The table below lists the Fermi velocity and density of states near the Fermi level of 16 crystals that contain cobalt, all of which were calculated with PBE in FLEUR MaX-R8.1. We took the crystal structures as relaxed earlier with PBEsol.

```
crystal             mean Fermi velocity (×10⁵ m/s)  DOS within 0.2 eV of the Fermi level (states/eV per atom)
CoRh (R-3m)                                    3.6                                                       1.49
Fe2CoNi (R-3m)                                 2.4                                                       1.28
CoNi2Pt (P2/m)                                 2.6                                                       1.27
Co2AgMo (P4/mmm)                               2.3                                                       1.26
CoNi2Si (Heusler)                              2.2                                                       1.23
FeCoNi (I4mm)                                  2.7                                                       1.11
TaCoRuMo (Pmmm)                                4.5                                                       1.03
NbCo2Ru (P4/mmm)                               3.4                                                       1.01
Co3Au (Cu3Au type)                             3.5                                                       1.00
Co2CuAg (P-6m2)                                3.3                                                       0.97
FeCo2Pt (P2/m)                                 3.0                                                       0.89
CoIrSi2 (P4/mmm)                               3.5                                                       0.69
In2CoCu (Heusler)                              5.5                                                       0.59
Ga2CoCu (Heusler)                              5.7                                                       0.52
Al3Co (R-3m)                                   5.1                                                       0.49
Al2CoRh (P4/mmm)                               3.9                                                       0.35
```

The table suggests that a higher density of states near the Fermi level goes, more often than not, with a lower Fermi velocity. The comparison between CoRh and FeCoNi runs the other way. Although the density of states near the Fermi level of CoRh is higher, at 1.49 states/eV per atom against 1.11 states/eV per atom, its Fermi velocity is higher, at 3.6 ×10⁵ m/s against 2.7 ×10⁵ m/s. With a density of states near the Fermi level of 1.03 states/eV per atom against 0.89 states/eV per atom for FeCo2Pt, TaCoRuMo too has the higher density of states near the Fermi level of its pair, and yet its Fermi velocity, at 4.5 ×10⁵ m/s, is higher than the 3.0 ×10⁵ m/s found for FeCo2Pt. Of all the entries, CoRh shows the highest density of states near the Fermi level, namely 1.49 states/eV per atom, and Al2CoRh the lowest, namely 0.35 states/eV per atom. If we group together the 4 crystals that contain nickel, their mean density of states near the Fermi level comes to 1.22 states/eV per atom, while the other crystals average 0.86 states/eV per atom.